Crystals of four elements: Young's modulus, formation energy and elastic constant C12

This table covers 12 crystals of four elements. Their Young's modulus, formation energy and elastic constant C12 were calculated in UPET 0.3.1 at the PET-MAD-S 1.6 level.

| crystal | Young's modulus (GPa) | formation energy (eV/atom) | C12 (GPa) |
|---|---|---|---|
| Ta2NbV3N6 (P-6) | 477.6 | -1.2473 | 223 |
| TaNb2CN2 (P-6m2) | 473.7 | -1.0853 | 141 |
| Y2ScInN4 (R-3m) | 260.7 | -1.5299 | 95 |
| Zr2TaSiC4 (P3m1) | 194.7 | -0.2152 | 102 |
| ScAlIn2N4 (I-42m) | 174.8 | -0.8899 | 128 |
| Li2Pt3SN8 (R-3m) | 169.2 | 0.6591 | 110 |
| SrZrZn6Ge3 (P-6) | 112.8 | -0.3303 | 55 |
| LuYAuOs (F-43m) | 99.3 | -0.5671 | 91 |
| AlInB2Sb4 (P-4m2) | 92.9 | 0.2498 | 33 |
| Al4Bi2SbP (I-42m) | 76.5 | -0.1941 | 39 |
| AlIn3Sb3As (R3m) | 57.8 | -0.2666 | 34 |
| CdSnPbTe3 (P3m1) | 44.4 | -0.4053 | 32 |

In this set, the elastic constant C12 is highest for Ta2NbV3N6 (223 GPa) and lowest for CdSnPbTe3 (32 GPa). As the Young's modulus rises, the elastic constant C12 mostly rises too, though not in every case.

Compare Y2ScInN4 and ScAlIn2N4: Y2ScInN4 has the higher Young's modulus, 260.7 GPa against 174.8 GPa, yet its elastic constant C12 of 95 GPa is lower than the 128 GPa found for ScAlIn2N4. Ta2NbV3N6 and TaNb2CN2 have nearly the same Young's modulus (477.6 GPa and 473.7 GPa) but clearly different elastic constants C12 (223 GPa and 141 GPa). The 3 crystals that contain tantalum have a mean elastic constant C12 of 155 GPa, the others 69 GPa.